# Crystals that contain tin, minimum optical phonon frequency, density and maximum zone-centre phonon frequency without LO shift

For 10 crystals that contain tin I calculated the minimum optical phonon frequency, density and maximum zone-centre phonon frequency without LO shift with PET-OMat-S, running the calculations in UPET 0.3.1. The table lists the results.

| crystal | min. optical phonon at Γ (cm⁻¹) | density (g/cm³) | max. phonon at Γ, no LO shift (cm⁻¹) |
|---|---|---|---|
| Ag3Au3Sn2 (Pm) | 12.4 | 12.2 | 135.8 |
| RuSn2 (I4/mcm) | 80.6 | 9.3 | 215.6 |
| MoSn2 (P6_222) | 79.3 | 9.2 | 199.9 |
| Li2SnPb (Heusler) | 16.8 | 6.5 | 255.8 |
| InSnTe2 (P4/mmm) | 33.0 | 6.3 | 84.9 |
| Ge3Sn (P-6m2) | 33.1 | 5.2 | 256.7 |
| MgGeSnS3 (P3m1) | -27.7 | 4.1 | 279.5 |
| Ti3SnS8 (P-4m2) | -103.9 | 3.6 | 377.3 |
| SnO2 (P6_222) | -134.5 | 3.6 | 859.8 |
| Mg6SnP (Amm2) | -71.7 | 2.8 | 305.0 |

In this table RuSn2 reaches the highest minimum optical phonon frequency, 80.6 cm⁻¹, while SnO2 has the lowest minimum optical phonon frequency, -134.5 cm⁻¹. As a rule, the maximum zone-centre phonon frequency without LO shift is lower where the minimum optical phonon frequency is higher, though not in every case. Compare RuSn2 with InSnTe2. With 80.6 cm⁻¹ against 33.0 cm⁻¹, RuSn2 has a higher minimum optical phonon frequency, yet its maximum zone-centre phonon frequency without LO shift of 215.6 cm⁻¹ is higher than the 84.9 cm⁻¹ of InSnTe2. I see the same kind of exception for Ge3Sn and Ag3Au3Sn2. With 33.1 cm⁻¹, Ge3Sn has a higher minimum optical phonon frequency than Ag3Au3Sn2 with 12.4 cm⁻¹, but its maximum zone-centre phonon frequency without LO shift of 256.7 cm⁻¹ is higher than the 135.8 cm⁻¹ of Ag3Au3Sn2. If a phonon frequency below is negative, read it as imaginary. The structure is then not stable in this form.